Calculated values of longitudinal speed of sound, lattice parameter a, elastic constant C11 and shear modulus are given below for 16 crystals of space group P3m1 that contain nitrogen. All were obtained with SevenNet-l3i5 using SevenNet 0.13.0.

```
crystal    longitudinal speed of sound (km/s)   a (Å)  C11 (GPa)  shear modulus (GPa)
Cr2WMoN4                                 6.82  2.8163     475.85                   95
CrWCN                                    6.94  2.8421     738.08                  124
NbMo3CN3                                 7.65  2.9181     490.66                  117
NbVCN                                    8.15  3.0204     454.00                  102
TaMoN                                    5.39  3.0251     354.16                   71
HfTi4CrN6                                6.89  3.0535     367.93                   85
Nb5MoC3N3                                7.23  3.0639     431.72                  107
HfWCN                                    5.59  3.0899     458.40                  105
TiNb2CN2                                 7.72  3.0986     410.83                  119
HfTiTaN3                                 5.77  3.1133     389.27                   85
GaAlN2                                   8.30  3.1708     332.96                  103
ScGaInN3                                 6.22  3.2121     282.11                   50
MgGeN2                                   7.27  3.2302     239.06                   65
AlIn3N4                                  5.98  3.4627     220.74                   58
Al3AsPN                                  6.16  3.7594     113.27                   28
In3AsPN                                  4.23  4.0599      93.01                   27
```

Among the crystals listed, In3AsPN has the largest lattice parameter a, at 4.0599 Å, and Cr2WMoN4 the smallest, at 2.8163 Å. The lattice parameter a is mostly smaller where the elastic constant C11 is higher. An exception is formed by HfWCN and TaMoN: the elastic constant C11 of HfWCN (458.40 GPa) is higher than that of TaMoN (354.16 GPa), yet its lattice parameter a (3.0899 Å) is larger than that of TaMoN (3.0251 Å). Averaged over the 3 crystals that contain indium, the lattice parameter a is 3.5782 Å. For the other crystals the average is 3.0924 Å.